**Surface energy and mean nearest-neighbour distance of films with (110) faces that contain antimony**

Below are the surface energy and mean nearest-neighbour distance of 9 films with (110) faces that contain antimony. They come from SevenNet-0 calculations in SevenNet 0.13.0.

| crystal | crystal structure | film | surface energy (J/m²) | mean nearest-neighbour distance (Å) |
|---|---|---|---|---|
| Sb4Te3Se3(110) | C2/m | 10.5 Å | 0.144 | 2.778 |
| InSb(110) | zinc blende | 9.4 Å | 0.316 | 2.836 |
| CoAuSb4(110) | P2/m | 12.7 Å | 0.431 | 2.530 |
| SrCu2Sb2(110) | P4/nmm | 9.0 Å | 0.431 | 2.717 |
| AlSb(110) | zinc blende | 15.4 Å | 0.456 | 2.675 |
| ScNi2Sb(110) | Heusler | 6.5 Å | 0.635 | 2.555 |
| ScPdSb(110) | half-Heusler | 4.4 Å | 0.989 | 2.647 |
| MnRhSb(110) | half-Heusler | 6.4 Å | 1.297 | 2.606 |
| NbFeSb(110) | half-Heusler | 4.2 Å | 1.429 | 2.297 |

InSb(110) has the largest mean nearest-neighbour distance, 2.836 Å. NbFeSb(110) has the smallest mean nearest-neighbour distance, 2.297 Å. In most cases, a higher surface energy goes with a smaller mean nearest-neighbour distance. ScPdSb(110) and CoAuSb4(110) go against this trend. The surface energy of ScPdSb(110) is higher (0.989 J/m² against 0.431 J/m²). Yet its mean nearest-neighbour distance is larger: 2.647 Å against 2.530 Å.